**Crystals that contain indium: calculated bulk modulus, density and Debye temperature**

We report the bulk modulus, density and Debye temperature of 12 crystals that contain indium, calculated at the PET-OMAD-S level with UPET 0.3.1. Not all of these crystals are known to be makeable, since calculations of this kind cannot show that, and some exist only on paper.

```
crystal            bulk modulus (GPa)  density (g/cm³)  elastic Debye temperature (K)
Y3InN4 (I4/mmm)                 156.2              6.5                         539.69
YIn2Cu3O6 (C2/m)                127.9              5.9                         319.66
LaSc4InN6 (C2/m)                160.0              5.7                         555.37
In4As2PN (Pm)                    66.5              5.7                         255.93
In2SbAs (Pmn2_1)                 46.6              5.7                         204.25
In4Sb2AsP (P-42m)                48.4              5.5                         211.96
AlGa3InSb5 (R3m)                 46.7              5.3                         229.57
Sc4AlInN6 (Pmmm)                201.8              5.1                         755.18
Sc6InSnC2 (Fm-3m)               101.7              4.8                         526.05
AlGaInB5N8 (Pm)                 231.9              4.8                         779.65
Al2In3P5 (I-4m2)                 72.1              3.9                         343.48
AlInS3 (Cc)                      26.1              3.3                         259.79
```

Among these crystals, AlGaInB5N8 has the highest Debye temperature (779.65 K) and In2SbAs the lowest (204.25 K). The Debye temperature and the bulk modulus broadly rise together: where the Debye temperature is higher, the bulk modulus is mostly higher. An exception appears for AlInS3 and In4Sb2AsP, where AlInS3 has the higher Debye temperature (259.79 K against 211.96 K) but a lower bulk modulus (26.1 GPa against 48.4 GPa). The 5 crystals that contain nitrogen have a mean Debye temperature of 577.16 K, compared with 299.25 K for the rest.